# Density of states near the Fermi level and formation energy of crystals that contain tantalum

This entry holds the density of states near the Fermi level and formation energy of 11 crystals that contain tantalum, as calculated with PBE in Quantum ESPRESSO.

| crystal | structure | DOS within 0.2 eV of the Fermi level (states/eV per atom) | formation energy (eV/atom) |
|---|---|---|---|
| TaO2 | rutile | 0.41 | -2.568 |
| TaCdO3 | cubic perovskite | 0.39 | -1.974 |
| HfTaNbN3 | Imm2 | 0.30 | -1.225 |
| Ta2VN3 | P-6 | 0.19 | -1.080 |
| TaMoCN | Pmm2 | 0.12 | -0.586 |
| Ta3VWC5 | R3m | 0.42 | -0.438 |
| Hf2TaVSi4 | Pmmm | 0.54 | -0.304 |
| TaNbRu2 | P4/mmm | 0.90 | -0.276 |
| Ta3W | P4/mmm | 1.07 | -0.032 |
| TaW3 | Ama2 | 0.65 | 0.042 |
| TaRu3C4 | Cmmm | 0.65 | 0.501 |

On the whole, the density of states near the Fermi level rises with the formation energy: where the formation energy is higher, the density of states near the Fermi level is mostly higher too. Compare TaMoCN and TaO2: formation energy -0.586 eV/atom and -2.568 eV/atom, density of states near the Fermi level 0.12 states/eV per atom and 0.41 states/eV per atom. Here the crystal with the higher formation energy has the lower density of states near the Fermi level, against the trend. The formation energy is highest for TaRu3C4, with 0.501 eV/atom, and lowest for TaO2, with -2.568 eV/atom. Among the 3 crystals that contain tungsten, the mean formation energy is -0.143 eV/atom, compared with -0.939 eV/atom for the remaining ones.